On the minimum optical phonon frequency, maximum zone-centre phonon frequency without LO shift and band gap of crystals that contain silicon

In the table that follows, 10 crystals that contain silicon are listed together with their minimum optical phonon frequency, maximum zone-centre phonon frequency without LO shift and band gap. These values were not measured but calculated, with LDA in CP2K.

| crystal | structure | min. optical phonon at Γ (cm⁻¹) | max. phonon at Γ, no LO shift (cm⁻¹) | band gap (eV) |
|---|---|---|---|---|
| Si3N4 | P6_3/m | 179.8 | 1056 | 4.1 |
| ZnSiN2 | R3m | 168.7 | 1016 | 1.0 |
| SiGe5 | I-4m2 | 77.4 | 402 | 0.5 |
| Si3Ge5 | P-43m | 89.5 | 409 | 0.5 |
| SiGe | Ama2 | 72.1 | 482 | 0.4 |
| Si5Sn | Imm2 | 94.2 | 507 | 0.3 |
| Si3Sn | P-4m2 | 101.9 | 465 | 0.2 |
| V3Si | Pm-3n | 146.1 | 364 | 0.0 |
| Hg3SiTe | Pmmm | 27.1 | 277 | 0.0 |
| ZrTiSi2 | P2_1/m | 161.5 | 428 | 0.0 |

In most cases, a crystal with a higher maximum zone-centre phonon frequency without LO shift than another also had a larger band gap. One exception was Si3Sn: its maximum zone-centre phonon frequency without LO shift was higher than that of SiGe5 (465 cm⁻¹ against 402 cm⁻¹), yet its band gap, 0.2 eV, was smaller than the 0.5 eV of SiGe5. Similarly, Si5Sn showed a higher maximum zone-centre phonon frequency without LO shift than Si3Ge5 (507 cm⁻¹ and 409 cm⁻¹, respectively) and nevertheless a band gap that was smaller (0.3 eV and 0.5 eV).